### Computed density and volume per atom for crystals that contain germanium

Calculations with SevenNet-l3i5+D3(BJ) in SevenNet 0.13.0 supply the density and volume per atom of 12 crystals that contain germanium, which the following table sets side by side.

```
crystal,structure,density (g/cm³),volume per atom (Å³)
CdAu2GeSe4,I-42m,7.05,26.4
SiGeSnAs4,P2,5.09,24.2
LiGeBO4,I-4,3.62,10.1
ZrSi2GeO8,Imm2,5.00,9.6
GeC,P3m1,5.89,11.9
NbInSiGeO8,I-4m2,5.35,11.3
GeO2,R32,3.05,19.0
Li2AlGaGe2,R3m,4.04,17.5
Cd2GeSnO6,R3,7.31,11.6
Si4GeC5,R3m,3.83,10.6
GeSeS,Pc,4.11,24.7
Ge2SnO6,C2,4.52,14.7
```

In these crystals, the volume per atom does not follow the density in any clear way. Mean atomic mass divided by volume per atom gives the density. With u for mass and Å³ for volume, the factor 1.6605 turns this into g/cm³. Li2AlGaGe2 and GeSeS have nearly the same density, 4.04 g/cm³ and 4.11 g/cm³, but clearly different volumes per atom, 17.5 Å³ and 24.7 Å³. The volume per atom ranges from 9.6 Å³ for ZrSi2GeO8 up to 26.4 Å³ for CdAu2GeSe4.